# Crystals of space group I4mm: computed volume per atom, effective electron mass and density

We calculated volume per atom, effective electron mass and density for 8 crystals of space group I4mm with r2SCAN in the unnamed code, and the results are collected in the table below.

```
crystal	volume per atom (Å³)	electron mass (mₑ)	density (g/cm³)
Th4Se3SO4	18.9	0.498	9.235
Y2Bi3SbBr2O8	17.1	0.270	7.351
YSc2In3N6	12.6	0.351	6.673
Ba3SrZr2Sn2O12	14.3	0.331	6.440
Cs2SnI5Br	44.8	0.276	4.524
Rb2SiI5Br	39.9	0.310	4.225
Cs2PtCl5F	29.6	1.068	4.095
KNa2LiO2	16.1	0.418	2.134
```

Th4Se3SO4 comes out on top for density with 9.235 g/cm³, while KNa2LiO2 sits at the bottom with 2.134 g/cm³. We could not find any clear link between density and volume per atom in these results. To get density in g/cm³, take the mean atomic mass in u, divide by the volume per atom in Å³, and multiply by 1.6605.